**Crystals of space group P-43m: maximum instantaneous d-shell moment and maximum lasting d-shell moment**

We calculate the maximum instantaneous d-shell moment and maximum lasting d-shell moment of 7 crystals of space group P-43m with PBEsol+DMFT, using w2dynamics, and collect the results in the table below. The crystal structures used here are relaxed beforehand with HSE06. DMFT describes the paramagnet at 600 K. The formula gives the mean atomic mass, so no calculation enters it.

| crystal | mean atomic mass (u) | max. instantaneous moment of a d shell (μB) | max. lasting moment of a d shell (μB) |
|---|---|---|---|
| Hf4PdPt3Ge4 | 141.34 | 0.844 | 0.000 |
| MnCd3Te4 | 112.82 | 4.849 | 4.831 |
| Zr4PdPt3Ge4 | 112.26 | 0.843 | 0.019 |
| VAg3Te4 | 110.62 | 1.827 | 0.200 |
| Mn3CdTe4 | 98.45 | 4.845 | 4.827 |
| Ti4PdPt3Ge4 | 97.80 | 1.581 | 0.055 |
| Li3VTe4 | 72.77 | 1.780 | 0.000 |

In most cases, a larger maximum lasting d-shell moment goes together with a larger maximum instantaneous d-shell moment. Compare Zr4PdPt3Ge4 with Li3VTe4: Zr4PdPt3Ge4 has the larger maximum lasting d-shell moment, 0.019 μB against 0.000 μB, while its maximum instantaneous d-shell moment of 0.843 μB is smaller than the 1.780 μB of Li3VTe4. The series Ti4PdPt3Ge4 0.055 μB, Zr4PdPt3Ge4 0.019 μB, Hf4PdPt3Ge4 0.000 μB replaces one element by the next one down its group, and the maximum lasting d-shell moment drops each time. For the 3 crystals that contain germanium, the mean maximum lasting d-shell moment is 0.025 μB. For all others it is 2.465 μB.